Films with (11-20) faces: ionisation energy, band gap and electron affinity

For 9 films with (11-20) faces, the table gives the ionisation energy, band gap and electron affinity. These are calculated values, obtained with r2SCAN+SOC in the unnamed code. The geometries used here come from an earlier relaxation with r2SCAN, not with the method that produced the tabulated values.

| crystal | crystal structure | film | ionisation energy (eV) | band gap (eV) | electron affinity (eV) |
|---|---|---|---|---|---|
| SrCuAs(11-20) | P6_3/mmc | 4.2 Å | 3.5 | 1.082 | 2.456 |
| Sr2Au2AsP(11-20) | P-6m2 | 11.0 Å | 3.8 | 0.192 | 3.607 |
| BaHfAs2(11-20) | R-3m | 4.0 Å | 4.0 | 1.308 | 2.678 |
| Ge3Sn(11-20) | P3m1 | 8.3 Å, H-capped | 4.7 | 1.327 | 3.376 |
| InCdSbS(11-20) | R3m | 11.0 Å | 5.1 | 1.118 | 3.959 |
| CuGeAsSe(11-20) | R3m | 7.9 Å | 5.1 | 0.366 | 4.762 |
| CuSiAsS(11-20) | R3m | 9.4 Å | 5.2 | 0.427 | 4.812 |
| InP(11-20) | wurtzite | 10.4 Å | 5.5 | 1.650 | 3.860 |
| HgGeS(11-20) | P3m1 | 7.1 Å | 5.5 | 1.258 | 4.261 |

Crystals with a higher ionisation energy tend to have a larger electron affinity as well, though the trend has exceptions. InP(11-20) runs against this trend. Its ionisation energy is higher than that of CuGeAsSe(11-20) (5.5 eV against 5.1 eV), yet its electron affinity is smaller (3.860 eV against 4.762 eV). If you separate out the 3 crystals that contain sulfur, their mean electron affinity comes to 4.344 eV. The remaining crystals have a mean of 3.457 eV. The electron affinity spans a range from 2.456 eV for SrCuAs(11-20) up to 4.812 eV for CuSiAsS(11-20), which mark the smallest and largest values in the set.